Using SIESTA with LDA, we computed minimum direct gap and ionisation energy for 10 sheets that contain sulfur. The values follow. All crystal structures had been relaxed with PBE+D3(BJ) before these calculations.

| crystal | form | minimum direct gap (eV) | ionisation energy (eV) |
|---|---|---|---|
| SnS2 | 2 layers | 1.6 | 6.82 |
| Al2SeS | turned 180°, Se over S | 2.4 | 5.79 |
| PtSnSe2S2 | 3 layers | 0.8 | 5.49 |
| W2Se3S | single layer | 1.7 | 5.58 |
| ZrHf4S10 | single layer | 1.0 | 6.41 |
| MoS2 | 4 layers | 1.7 | 5.49 |
| Ga3Se2S | single layer | 2.2 | 6.02 |
| HfS2 | 3 layers | 1.8 | 6.48 |
| ZrHfSeS5 | 2 layers | 0.8 | 5.81 |
| InS | 3 layers | 1.1 | 6.11 |

The ionisation energy of Al2SeS (5.79 eV) is close to that of ZrHfSeS5 (5.81 eV), while the minimum direct gaps differ clearly (2.4 eV and 0.8 eV). Sorting by the ionisation energy gives no clear trend in the minimum direct gap. The 5 crystals that contain selenium have a mean ionisation energy of 5.74 eV, the others one of 6.26 eV.